**Maximum gap near the Fermi level, distance to the site's neighbours and change in volume per atom in a set of point defects in crystals that contain carbon**

Below are the maximum gap near the Fermi level, distance to the site's neighbours and change in volume per atom of 9 point defects in crystals that contain carbon. All values were calculated with PBE in Quantum ESPRESSO.

\begin{tabular}{lrrrrr}
\hline
crystal & crystal structure & defect & max. gap near the Fermi level (eV) & mean distance to neighbours (Å) & change in volume (\%) \\
\hline
SiC & R3m & 4.76\% N & 1.6 & 1.9129 & -0.566 \\
C & diamond & N-doped, cell of 54 atoms & 3.2 & 1.6027 & 0.372 \\
MgCdC2O6 & R-3 & Li-doped, cell of 40 atoms & 3.5 & 2.1810 & 0.502 \\
MgCO3 & R-3c & 12.5\% B & 4.8 & 1.3684 & 0.653 \\
TiSiC2 & R3m & Nb-doped, cell of 28 atoms & 1.2 & 2.0453 & 0.732 \\
Si2GeC3 & P3m1 & Ga-doped, cell of 24 atoms & 0.6 & 2.0517 & 1.236 \\
Si4GeC5 & Cm & B-doped, cell of 30 atoms & 1.2 & 1.9580 & 1.517 \\
Al2CS & R3m & Br-doped, cell of 28 atoms & 0.8 & 2.6226 & 1.539 \\
K2CaC2O6 & R-3m & Ba-doped, cell of 44 atoms & 4.3 & 2.9511 & 1.584 \\
\hline
\end{tabular}

Crystals with a larger change in volume per atom mostly have a larger distance to the site's neighbours as well. The tendency does not hold for B-doped Si4GeC5 and Li-doped MgCdC2O6. Although the change in volume per atom of B-doped Si4GeC5 is larger (1.517 % against 0.502 %), its distance to the site's neighbours is smaller (1.9580 Å against 2.1810 Å). Among these crystals, the distance to the site's neighbours is largest for Ba-doped K2CaC2O6 (2.9511 Å) and smallest for MgCO3 with 12.5% B (1.3684 Å).